Calculated formation energy, volume per atom, net spin moment per atom and degree of spin polarisation near the Fermi level of crystals that contain copper

For 11 crystals that contain copper we computed the formation energy, volume per atom, net spin moment per atom and degree of spin polarisation near the Fermi level at the PBEsol level in VASP 6.6.1. The results are given in the following table.

```
crystal    structure  formation energy (eV/atom)  volume per atom (Å³)  net moment per atom (μB)  degree of spin polarisation (%)
Al5CoCu3        P2/m                      0.0415                15.156                       0.1                            13.71
Ce2CuO4       I4/mmm                     -2.7684                12.906                       0.2                            80.88
MgCuO2        Pmc2_1                     -1.5165                11.605                       0.2                            90.58
CeCuSn        P6_3mc                     -0.4504                21.969                       0.3                            82.72
TmInCu2      Heusler                     -0.2478                17.386                       0.4                            81.12
Co3Cu2Pt        Cmmm                      0.1937                11.681                       0.8                            70.19
Co2NiCu       P4/mmm                      0.1208                10.643                       1.0                            75.25
Mn3Cu5Ag2     P4/mmm                      0.2068                13.135                       1.1                            53.78
MnCuPt          P3m1                      0.0296                13.391                       1.2                            28.06
Co6NiCu           Pm                      0.0599                10.486                       1.3                            72.70
Sm2CuO4       I4/mmm                     -2.5244                12.566                       1.4                            95.06
```

Looking at the degree of spin polarisation near the Fermi level, Sm2CuO4 comes out on top with 95.06 %, and Al5CoCu3 comes last with 13.71 %. Broadly speaking, the crystals whose degree of spin polarisation near the Fermi level is higher are the ones whose formation energy is lower. For Co3Cu2Pt against Al5CoCu3 it works the other way: the higher degree of spin polarisation near the Fermi level belongs to Co3Cu2Pt (70.19 % against 13.71 %), but the formation energy of Co3Cu2Pt is higher (0.1937 eV/atom against 0.0415 eV/atom). Ce2CuO4 and TmInCu2 have nearly the same degree of spin polarisation near the Fermi level (80.88 % and 81.12 %), but clearly different formation energies: -2.7684 eV/atom for Ce2CuO4 and -0.2478 eV/atom for TmInCu2. Among the 3 crystals that contain oxygen, the mean degree of spin polarisation near the Fermi level comes to 88.84 %. The other crystals reach a mean of 59.69 %.